For 15 films with (110) faces that contain iridium, the mean nearest-neighbour distance and surface energy were computed at the PET-OMAD-S level with UPET 0.3.1. The table gives the results.

```
crystal        crystal structure    film  mean nearest-neighbour distance (Å)  surface energy (J/m²)
Ta2NbIr(110)             Heusler   6.8 Å                                 2.70                   2.55
RhIr(110)                   Pmmm   8.9 Å                                 2.65                   2.41
AlIr(110)              CsCl type  19.0 Å                                 2.55                   2.05
AgIrRu2(110)                Pmmm   6.7 Å                                 2.61                   2.04
Al2PtIr(110)              P4/mmm   4.1 Å                                 2.60                   2.00
Al2CuIr(110)              P4/mmm   4.2 Å                                 2.55                   1.60
PtIrSiGe(110)             Pmc2_1   9.3 Å                                 2.41                   1.44
LaIrP(110)                I4_1md   5.8 Å                                 2.50                   1.15
LaIr2As2(110)             P4/nmm   6.5 Å                                 2.58                   1.02
LiGa2Ir(110)             Heusler  10.6 Å                                 2.55                   0.99
IrSn2(110)              fluorite   6.7 Å                                 2.69                   0.98
IrRuSi2(110)              P4/mmm  10.5 Å                                 2.46                   0.96
IrSn4(110)                  Ccce   8.5 Å                                 2.64                   0.85
InIrBi(110)         half-Heusler   6.8 Å                                 2.73                   0.83
IrMoO5(110)                 Amm2   4.1 Å                                 1.82                   0.80
```

Sorting the crystals by mean nearest-neighbour distance gives no recognizable pattern in the surface energy. No crystal in the table exceeds the surface energy of Ta2NbIr(110), and none falls below that of IrMoO5(110). RhIr(110) and IrSn4(110) have nearly the same mean nearest-neighbour distance, 2.65 Å and 2.64 Å, but clearly different surface energies, 2.41 J/m² and 0.85 J/m².